**Films that contain arsenic: ionisation energy and band gap**

The table lists the ionisation energy and band gap of 9 films that contain arsenic. All values were calculated with PBEsol in GPAW. The geometries used here come from an earlier relaxation with PBE.

| crystal | crystal structure | film | ionisation energy (eV) | band gap (eV) |
|---|---|---|---|---|
| GaInAsP(11-20) | P3m1 | 4.1 Å | 5.470 | 1.876 |
| Al4GaAs5(100) | Imm2 | 4.1 Å | 5.596 | 1.871 |
| Ga3AsP2(110) | – | 12 Å, As at the surface | 5.096 | 1.018 |
| Al5GaAs6(10-10) | P31m | 6.1 Å | 5.459 | 0.888 |
| Cd2AsBr(11-20) | P3m1 | 9.0 Å | 5.173 | 0.817 |
| InAs(110) | zinc blende | 8.7 Å | 4.944 | 0.759 |
| Al2SbAs(11-20) | R3m | 10.6 Å | 4.886 | 0.531 |
| Al2GaAsP2(010) | Imm2 | 5.9 Å | 5.297 | 0.290 |
| Al2GaSb2As(11-20) | P3m1 | 6.4 Å | 4.890 | 0.187 |

Of all crystals listed, Al4GaAs5(100) has the highest ionisation energy (5.596 eV). Al2SbAs(11-20) has the lowest ionisation energy (4.886 eV). Sorting by ionisation energy roughly sorts the crystals by band gap as well. Where the ionisation energy is higher, the band gap is usually larger. An example against the trend is Al2GaAsP2(010). Its ionisation energy of 5.297 eV exceeds the 5.096 eV of Ga3AsP2(110). Its band gap of 0.290 eV is nonetheless smaller than that of Ga3AsP2(110), which is 1.018 eV. Of the crystals listed, 6 contain gallium. These have a mean ionisation energy of 5.301 eV, compared with 5.001 eV for the remainder. The ionisation energy of GaInAsP(11-20) (5.470 eV) is close to that of Al5GaAs6(10-10) (5.459 eV). The band gap, however, is 1.876 eV for GaInAsP(11-20) and 0.888 eV for Al5GaAs6(10-10).